Scope: 17 films with (11-20) faces. Quantities: work function and density of states near the Fermi level. Method: r2SCAN, run in the unnamed code. Structural relaxation was done separately, with PBE, prior to these calculations.

```
crystal           crystal structure    film  work function (eV)  DOS within 0.2 eV of the Fermi level (states/eV per atom)
Ni3CuSn2(11-20)               P-6m2   8.6 Å               4.567                                                      0.572
NaCu4Sb2(11-20)                R-3m   6.4 Å               3.968                                                      0.338
WN(11-20)                   WC type  11.5 Å               4.497                                                      0.451
SrAl2GaSi(11-20)              P-3m1   6.3 Å               3.506                                                      0.209
TaW2MoN4(11-20)                P3m1   5.8 Å               4.104                                                      0.503
RuBiO3(11-20)                   R3c   5.8 Å               4.395                                                      0.663
TiNbAlC(11-20)               P6_3mc   6.2 Å               3.308                                                      0.616
Bi(11-20)                      R-3m   4.6 Å               4.121                                                      0.296
ZnCuS2(11-20)                  P3m1   5.6 Å               5.980                                                      0.468
Al2AsP(11-20)                  R-3m  16.4 Å               4.749                                                      0.300
Nb4PC2S(11-20)                P-6m2   8.3 Å               4.125                                                      0.566
NbSiC2(11-20)                  P3m1   8.0 Å               4.206                                                      0.274
WSiC2(11-20)                 P6_3mc   7.8 Å               4.661                                                      0.257
Si2Ge5C3(11-20)                 R3m   3.5 Å               4.849                                                      0.366
ZrTiInN(11-20)                P-6m2   6.4 Å               3.323                                                      0.562
CaSi2(11-20)                   R-3m   7.8 Å               3.594                                                      0.244
Al4CuIr(11-20)                 R-3m   8.3 Å               4.548                                                      0.436
```

The density of states near the Fermi level ranges from 0.209 states/eV per atom for SrAl2GaSi(11-20) to 0.663 states/eV per atom for RuBiO3(11-20). In this table, the work function and the density of states near the Fermi level show no clear relation. The work function of Bi(11-20), 4.121 eV, is close to that of Nb4PC2S(11-20), 4.125 eV. Their densities of states near the Fermi level differ clearly: 0.296 states/eV per atom against 0.566 states/eV per atom.